This table gives the effective electron mass and band gap of 9 crystals that contain magnesium. The figures were calculated, using PBEsol within VASP 6.6.1. Unlike the other columns, the mean atomic mass is fixed by the formula and was not computed.

```
crystal            mean atomic mass (u)  electron mass (mₑ)  band gap (eV)
Mg3HgTe2S2 (Cm)                   74.10               0.151           0.77
MgMn3S4 (P-4m2)                   39.67               1.757           1.02
Mg3Zn4CdO8 (P3m1)                 35.93               0.211           1.27
MgHgS2 (R3m)                      72.25               0.102           0.70
MgAl4SnO8 (C2/m)                  27.07               0.644           0.48
MgZnGeO3 (P3m1)                   35.05               0.763           0.77
MgZnCdO3 (Imm2)                   41.68               0.173           0.71
MgCdHgTe3 (P3m1)                 120.02               0.035           0.29
Cs2MgS2O6 (R-3m)                  40.93               1.116           4.80
```

There is a tendency, rather than a strict rule, for a larger effective electron mass to accompany a larger band gap. The trend does not hold for MgAl4SnO8 and Mg3HgTe2S2. Although the effective electron mass of MgAl4SnO8 is larger (0.644 mₑ against 0.151 mₑ), its band gap of 0.48 eV is smaller than the 0.77 eV of Mg3HgTe2S2. The band gap ranges from 0.29 eV for MgCdHgTe3 up to 4.80 eV for Cs2MgS2O6.